Comparing films with (110) faces by electron affinity, ionisation energy and band gap

Here are 8 films with (110) faces, each with its electron affinity, ionisation energy and band gap as calculated using PBEsol+D3 in SIESTA. Before any of these values were calculated, the structures were relaxed using PBEsol.

| crystal | crystal structure | film | electron affinity (eV) | ionisation energy (eV) | band gap (eV) |
|---|---|---|---|---|---|
| SiC(110) | zinc blende | 9.3 Å, H-capped | 3.194 | 5.12 | 1.922 |
| Ga2SbAs(110) | – | 9 Å, As at the surface | 3.978 | 4.65 | 0.669 |
| GaN(110) | zinc blende | 6.4 Å | 4.052 | 5.77 | 1.714 |
| InAgS2(110) | I-42d | 8.2 Å | 4.488 | 5.86 | 1.372 |
| GaSb(110) | – | 9 Å, Sb at the surface | 3.855 | 4.44 | 0.582 |
| NaLiAl2Se4(110) | C222_1 | 13.2 Å | 2.827 | 5.30 | 2.472 |
| Ga2SbP(110) | – | 9 Å, P at the surface | 4.333 | 4.74 | 0.409 |
| Ga2BiSb(110) | – | 9 Å, Bi at the surface | 3.581 | 3.94 | 0.358 |

For ionisation energy, InAgS2(110) sits at the upper end of the table with 5.86 eV and Ga2BiSb(110) at the lower end with 3.94 eV. A larger band gap tends to go with a higher ionisation energy in this table. The comparison of SiC(110) with InAgS2(110) goes against the trend. With 1.922 eV to 1.372 eV, SiC(110) has the larger band gap, but with 5.12 eV to 5.86 eV, its ionisation energy is the lower of the two. If the table is split in two, the 4 crystals that contain antimony average 4.44 eV in ionisation energy, while the remaining ones average 5.51 eV.